### Calculated refractive index, effective electron mass and volume per atom for crystals that contain lead

I calculated the refractive index, effective electron mass and volume per atom of 11 crystals that contain lead with PBE, using the unnamed code, and the table lists the results.

```
crystal                    long-wavelength refractive index  electron mass (mₑ)  volume per atom (Å³)
Pb2BrClF2 (P4mm)                                      2.185               0.456                 22.44
CdPb2F6 (I4/mmm)                                      1.818               0.449                 16.25
InPbI3 (Cmcm)                                         2.592               0.369                 42.98
SnPbO3 (cubic perovskite)                             2.511               0.228                 14.02
ZnPbTeSe (R3m)                                        2.939               0.454                 34.91
GePbCl4 (Pmn2_1)                                      1.914               0.723                 32.67
Ca3PbF8 (P4/mmm)                                      1.596               1.391                 14.93
ZnPbSeS (R3m)                                         2.960               0.289                 26.57
SnPbCl4 (Pmn2_1)                                      2.126               0.855                 28.75
ZnPb3Se3S (R3m)                                       2.974               0.317                 32.62
InTlPb2I6 (Amm2)                                      2.539               0.370                 43.30
```

- The effective electron mass ranges from 0.228 mₑ for SnPbO3 to 1.391 mₑ for Ca3PbF8.
- A higher refractive index mostly goes with a smaller effective electron mass in this table.
- Compare ZnPbTeSe and SnPbO3. Although the refractive index of ZnPbTeSe (2.939) is higher than that of SnPbO3 (2.511), the effective electron mass of ZnPbTeSe (0.454 mₑ) is larger than that of SnPbO3 (0.228 mₑ).
- A mean effective electron mass of 0.765 mₑ for the 3 crystals that contain fluorine stands against a mean of 0.451 mₑ for all others.